Elastic constant C44 and transverse speed of sound of crystals that contain aluminium

Listed are 15 crystals that contain aluminium together with their elastic constant C44 and transverse speed of sound. The values were calculated in UPET with PET-MAD-S 1.6.

```
crystal             C44 (GPa)  transverse speed of sound (km/s)
AlWN2 (R-3m)              261                              4.67
Al3Mo4 (P6/mmm)            95                              4.11
AlGaCu2Te4 (I-4)           33                              2.05
TiNbAl5Cu (P4/mmm)         87                              4.34
InAlN2 (R3m)               68                              3.89
Al3Pd4Pb (R3)              41                              2.24
AlGaInP3 (I4mm)            42                              3.24
LiAlAg2 (Heusler)          62                              2.36
ScAl2In3N6 (P31m)          65                              3.64
AlGa4As5 (R3m)             35                              2.86
AlIn2Sb2N (I-4m2)          34                              2.12
Al2AsP (P3m1)              36                              3.79
Al3B3Sb5P (P3m1)           40                              3.09
Sr2VAlO6 (P4/mmm)         142                              4.85
Al4GaN5 (I-4)             186                              5.75
```

Taken as a whole, the data suggest that a higher elastic constant C44 is usually accompanied by a higher transverse speed of sound. An exception is LiAlAg2 compared with Al2AsP: its elastic constant C44 is higher, 62 GPa against 36 GPa, yet its transverse speed of sound, 2.36 km/s, is lower than the 3.79 km/s of Al2AsP. Al3Pd4Pb is a further exception when compared with AlGa4As5. Its elastic constant C44 is higher (41 GPa, compared with 35 GPa for AlGa4As5), whereas its transverse speed of sound is lower (2.24 km/s, compared with 2.86 km/s). Of all entries, the transverse speed of sound is highest for Al4GaN5 and lowest for AlGaCu2Te4, the values being 5.75 km/s and 2.05 km/s respectively. These results do not indicate whether every crystal listed can be prepared. Some of them have not been made and exist only in calculations.